Computed minimum direct gap and effective electron mass for crystals of three elements

This table brings together 14 crystals of three elements and reports their minimum direct gap and effective electron mass, which we compute with mBJ in VASP 6.6.1. All calculations start from structures that PBE had already relaxed. We derive the mean atomic mass from the formula rather than from the calculations.

| crystal | structure | minimum direct gap (eV) | mean atomic mass (u) | electron mass (mₑ) |
|---|---|---|---|---|
| Pb2B2O5 | P-1 | 4.145 | 57.34 | 0.82 |
| Na2SO | P31m | 3.908 | 23.51 | 0.70 |
| Sc5AlN6 | R3 | 2.682 | 27.98 | 0.64 |
| LiBiO3 | C2/c | 1.905 | 52.78 | 0.59 |
| NaLi3H4 | Pmmm | 5.777 | 5.98 | 0.54 |
| ScInO3 | R3c | 4.552 | 41.55 | 0.49 |
| LiGaS2 | R3m | 2.797 | 35.20 | 0.46 |
| NaAgCl2 | P4/mmm | 4.851 | 50.44 | 0.44 |
| ScInO3 | Cm | 4.065 | 41.55 | 0.44 |
| MgSiO3 | R-3 | 7.693 | 20.08 | 0.43 |
| LiAgCl2 | P4/mmm | 4.889 | 46.43 | 0.41 |
| ZnSiN2 | Pna2_1 | 4.586 | 30.37 | 0.35 |
| CaZn3S4 | Amm2 | 3.606 | 45.56 | 0.33 |
| ZnSiN2 | P3m1 | 1.204 | 30.37 | 0.29 |

- Pb2B2O5 has the largest effective electron mass in the table, 0.82 mₑ, and ZnSiN2 (P3m1) the smallest, 0.29 mₑ.
- The effective electron mass varies from crystal to crystal without any evident link to the minimum direct gap.
- Pb2B2O5 and ScInO3 (Cm) have nearly the same minimum direct gap, 4.145 eV and 4.065 eV, but their effective electron mass differs clearly: 0.82 mₑ against 0.44 mₑ.